Crystals that contain copper: calculated transverse speed of sound and Poisson's ratio

The transverse speed of sound and Poisson's ratio given below for 11 crystals that contain copper were obtained from PET-OMat-S calculations performed with UPET 0.3.1.

| crystal | transverse speed of sound (km/s) | Poisson's ratio |
|---|---|---|
| TiAl2CoCu2 (Amm2) | 2.3 | 0.386 |
| CrCuAsI (R3m) | 1.7 | 0.345 |
| Al3Ni2Cu3 (C2/m) | 2.8 | 0.313 |
| Ni3Cu5Pt2 (C2/m) | 2.4 | 0.329 |
| Ga3CoCu (P3m1) | 2.8 | 0.274 |
| Cu8Pt (I4/mmm) | 2.2 | 0.349 |
| Al3CuAs2S2 (P-4m2) | 3.3 | 0.278 |
| CuAg5Sn2 (Pm) | 1.3 | 0.400 |
| InTlCu2Se2S2 (P-4) | 1.9 | 0.327 |
| Cu3Ag3Sn2 (P2_1/m) | 1.5 | 0.381 |
| Mg2AlCuTe4 (I-42m) | 2.0 | 0.317 |

The values of Poisson's ratio span the interval between 0.274, for Ga3CoCu, and 0.400, for CuAg5Sn2. As a rule, though not in every case, the transverse speed of sound is lower for crystals whose Poisson's ratio is higher. A comparison of TiAl2CoCu2 and CrCuAsI runs against this tendency. TiAl2CoCu2 has the higher Poisson's ratio of the two (0.386 against 0.345), while its transverse speed of sound (2.3 km/s) is higher than that of CrCuAsI (1.7 km/s).

The calculations say nothing about whether all of these crystals can be made. Some of them have so far been described only on paper.